Calculated maximum atomic spin moment and formation energy of crystals that contain fluorine

Listed: maximum atomic spin moment and formation energy of 13 crystals that contain fluorine, computed with PBE+U in VASP 6.6.1. The mean atomic mass column is fixed by composition and is not a result of the calculations.

```json
[
  {"crystal": "Cs3CoF5 (P4/mbm)", "max. spin moment of an atom (μB)": 2.7, "formation energy (eV/atom)": -2.70, "mean atomic mass (u)": 61.4},
  {"crystal": "NaCrCu2F7 (C2/c)", "max. spin moment of an atom (μB)": 3.0, "formation energy (eV/atom)": -2.39, "mean atomic mass (u)": 30.5},
  {"crystal": "KSc2CrF10 (Pmma)", "max. spin moment of an atom (μB)": 2.9, "formation energy (eV/atom)": -3.77, "mean atomic mass (u)": 26.5},
  {"crystal": "Sr2Ca2Co3F14 (P-62m)", "max. spin moment of an atom (μB)": 2.8, "formation energy (eV/atom)": -3.38, "mean atomic mass (u)": 33.2},
  {"crystal": "GaNiF5 (Cmcm)", "max. spin moment of an atom (μB)": 1.9, "formation energy (eV/atom)": -2.61, "mean atomic mass (u)": 31.9},
  {"crystal": "CsK2Co3F9 (P6_3/mmc)", "max. spin moment of an atom (μB)": 2.8, "formation energy (eV/atom)": -2.64, "mean atomic mass (u)": 37.3},
  {"crystal": "Zr3MnO4F6 (Fm-3m)", "max. spin moment of an atom (μB)": 4.7, "formation energy (eV/atom)": -3.71, "mean atomic mass (u)": 36.2},
  {"crystal": "K2CrTlF6 (Fm-3m)", "max. spin moment of an atom (μB)": 2.9, "formation energy (eV/atom)": -2.86, "mean atomic mass (u)": 44.9},
  {"crystal": "CsMgCrF6 (Imma)", "max. spin moment of an atom (μB)": 2.9, "formation energy (eV/atom)": -3.39, "mean atomic mass (u)": 35.9},
  {"crystal": "MnAg2Sn2F14 (C2/m)", "max. spin moment of an atom (μB)": 4.5, "formation energy (eV/atom)": -2.39, "mean atomic mass (u)": 40.7},
  {"crystal": "LiMnAgF6 (P-3)", "max. spin moment of an atom (μB)": 3.0, "formation energy (eV/atom)": -2.37, "mean atomic mass (u)": 31.5},
  {"crystal": "Cs4EuMg3F12 (R-3m)", "max. spin moment of an atom (μB)": 6.7, "formation energy (eV/atom)": -3.56, "mean atomic mass (u)": 49.2},
  {"crystal": "BaSrCoF6 (Aea2)", "max. spin moment of an atom (μB)": 2.8, "formation energy (eV/atom)": -3.56, "mean atomic mass (u)": 44.2}
]
```

Of all entries, Cs4EuMg3F12 has the largest maximum atomic spin moment (6.7 μB) and GaNiF5 the smallest (1.9 μB). No clear relation between the formation energy and the maximum atomic spin moment is seen in this table. Whether each of these crystals can be made is not shown by such calculations, and some are known only on paper.